Table of band gap and mean nearest-neighbour distance, crystals that contain beryllium

The table lists 12 crystals that contain beryllium with their band gap and mean nearest-neighbour distance, calculated with optB88-vdW in SIESTA. Unlike the other columns, the mean atomic mass is fixed by the formula.

```
crystal             band gap (eV)  mean atomic mass (u)  mean nearest-neighbour distance (Å)
Li2BeSiO4 (Pc)                6.0                    14                               1.7314
BeSiP2 (P-6m2)                0.0                    25                               2.2035
Be4SeS3 (P-43m)               2.8                    26                               2.1262
ZnBeO2 (Pmn2_1)               2.5                    27                               1.7354
Be2SeS (P-4m2)                2.5                    32                               2.1532
BeSe (zinc blende)            3.2                    44                               2.2421
BeSiAs2 (P-6m2)               0.0                    47                               2.4333
ZnBeSe2 (P3m1)                2.2                    58                               2.3123
BePt2Si (Heusler)             0.0                   107                               2.5825
BeGaPt2 (Heusler)             0.0                   117                               2.6238
BePt2Ge (Heusler)             0.0                   118                               2.6417
BeAgPt2 (Heusler)             0.0                   127                               2.6658
```

- BeAgPt2 has the largest mean nearest-neighbour distance (2.6658 Å) and Li2BeSiO4 the smallest mean nearest-neighbour distance (1.7314 Å).
- Crystals with a larger mean nearest-neighbour distance mostly have a higher mean atomic mass as well.
- BeSiP2 and ZnBeO2 run against this. BeSiP2 has the larger mean nearest-neighbour distance (2.2035 Å against 1.7354 Å), but its mean atomic mass, 25 u, is lower than the 27 u of ZnBeO2.